Lattice parameter a, density and minimum direct gap computed for crystals of space group I4/mmm that contain oxygen

Calculations with SCAN in VASP were carried out for 6 crystals of space group I4/mmm that contain oxygen, and the resulting lattice parameter a, density and minimum direct gap are tabulated below. The mean atomic mass column follows directly from the formula, not from the calculations.

| crystal | a (Å) | mean atomic mass (u) | density (g/cm³) | minimum direct gap (eV) |
|---|---|---|---|---|
| Ba3In2O6 | 4.198 | 67.1 | 6.43 | 1.9 |
| Ta2O5 | 5.237 | 63.1 | 5.61 | 2.1 |
| Ba2ZrO4 | 4.198 | 61.4 | 6.00 | 3.8 |
| Sr2SnO4 | 4.055 | 51.1 | 5.72 | 3.9 |
| Ba2HfO4 | 4.149 | 73.9 | 7.39 | 4.0 |
| Sr3Hf2O7 | 4.081 | 61.0 | 7.00 | 4.4 |

Ta2O5 has the largest lattice parameter a of the table, 5.237 Å, and Sr2SnO4 the smallest, 4.055 Å. A tendency is seen for the minimum direct gap to be smaller in crystals whose lattice parameter a is larger. This does not hold for Ta2O5 and Ba3In2O6. The lattice parameter a of Ta2O5 is larger, 5.237 Å against 4.198 Å, while its minimum direct gap is larger, 2.1 eV against 1.9 eV.